Crystals of space group P-4m2 that contain nitrogen: lattice parameter a and band gap

Below are calculated lattice parameter a and band gap for 10 crystals of space group P-4m2 that contain nitrogen. The values come from SCAN calculations run in VASP.

| crystal | a (Å) | band gap (eV) |
|---|---|---|
| In2AsN | 3.9129 | 0.000 |
| In2SbN | 3.9234 | 0.000 |
| Al2AsN | 3.5243 | 0.000 |
| BSbN2 | 2.8262 | 0.000 |
| Ga3InN4 | 3.2566 | 1.169 |
| Sb2AsN | 4.1971 | 0.000 |
| AlBN2 | 2.7969 | 3.589 |
| ScAlN2 | 3.2607 | 2.458 |
| ScGaN2 | 3.3172 | 2.242 |
| Ga2AsN | 3.6014 | 0.000 |

Of all entries, the lattice parameter a is largest for Sb2AsN, at 4.1971 Å, and smallest for AlBN2, at 2.7969 Å. Across the table, the band gap largely falls as the lattice parameter a rises. ScGaN2 has a larger lattice parameter a than BSbN2, 3.3172 Å against 2.8262 Å, but a larger band gap, 2.242 eV against 0.000 eV. This runs against the trend.